**Electron affinity, ionisation energy and minimum direct gap of films that contain arsenic**

This table records the calculated electron affinity, ionisation energy and minimum direct gap for 13 films that contain arsenic. All calculations were done with HSE06@PBE in GPAW. Structural relaxation had been carried out earlier with PBE, and the relaxed structures were used as given.

| crystal | crystal structure | film | electron affinity (eV) | ionisation energy (eV) | minimum direct gap (eV) |
|---|---|---|---|---|---|
| Ga3SbAsP(100) | Imm2 | 8.2 Å | 3.74 | 4.99 | 1.251 |
| Al2Ga4Sb4AsP(010) | – | 9 Å, P at the surface | 3.75 | 5.00 | 1.252 |
| CaZn2As2(10-11) | P-3m1 | 9.7 Å | 3.58 | 5.08 | 1.501 |
| Al2SbAs(11-20) | R3m | 10.6 Å | 4.19 | 5.29 | 1.621 |
| AlGa3InAs5(010) | Cm | 8.3 Å | 3.71 | 5.41 | 1.702 |
| BAs(110) | zinc blende | 15.3 Å | 4.36 | 5.43 | 2.297 |
| Ga6As5P(010) | Cm | 6.1 Å | 4.50 | 5.46 | 1.344 |
| AlInAs2(11-20) | R3m | 6.3 Å | 4.48 | 5.50 | 1.181 |
| AlAs(110) | zinc blende | 12.2 Å | 4.03 | 5.74 | 2.276 |
| Ga5AsP4(100) | Imm2 | 3.9 Å | 3.44 | 5.98 | 2.538 |
| Al5As2P3(100) | Imm2 | 7.9 Å | 3.98 | 6.05 | 2.086 |
| Al3AsP2(100) | Pmn2_1 | 7.9 Å | 4.01 | 6.10 | 2.348 |
| PbSbAsO6(11-20) | P312 | 10.4 Å | 4.42 | 8.26 | 3.879 |

The largest minimum direct gap in the table was found for PbSbAsO6(11-20) (3.879 eV), the smallest minimum direct gap for AlInAs2(11-20) (1.181 eV). Across the table, the ionisation energy was generally higher for crystals whose minimum direct gap was larger. Comparing CaZn2As2(10-11) with AlInAs2(11-20) went against the tendency: the minimum direct gap of CaZn2As2(10-11) was larger (1.501 eV against 1.181 eV), yet its ionisation energy was lower (5.08 eV against 5.50 eV). A further deviation appeared when Al2SbAs(11-20) was compared with Ga6As5P(010). The ionisation energy of Al2SbAs(11-20) came out lower (5.29 eV against 5.46 eV), although Al2SbAs(11-20) had the larger minimum direct gap (1.621 eV against 1.344 eV).